This record gives calculated electron affinity, surface energy and ionisation energy for 7 films that contain potassium. The calculations were run in VASP 6.6.1 with LDA.

\begin{tabular}{lrrrrr}
\hline
crystal & crystal structure & film & electron affinity (eV) & surface energy (J/m²) & ionisation energy (eV) \\
\hline
CsKO(110) & half-Heusler & 9.3 Å & 1.39 & 0.225 & 2.527 \\
K2PtS2(010) & Immm & 6.9 Å & 2.80 & 0.521 & 4.119 \\
K3Sb(110) & Fm-3m & 11.6 Å & 2.46 & 0.302 & 2.894 \\
K2Se3(110) & Cmc2\_1 & 17.9 Å & 3.66 & 0.299 & 4.440 \\
K2BrCl(10-10) & R-3m & 7.6 Å & 2.62 & 0.410 & 5.199 \\
KNaH2(110) & P4/mmm & 15.4 Å & 1.46 & 0.162 & 3.821 \\
KMo3S3(0001) & P6\_3/m & 8.8 Å & 4.50 & 1.282 & 4.675 \\
\hline
\end{tabular}

In most cases, the crystals with the larger electron affinity also showed the higher ionisation energy. K2Se3(110) and K2BrCl(10-10) went against this trend. K2Se3(110) had the larger electron affinity of the two (3.66 eV against 2.62 eV), yet its ionisation energy was lower: 4.440 eV against 5.199 eV.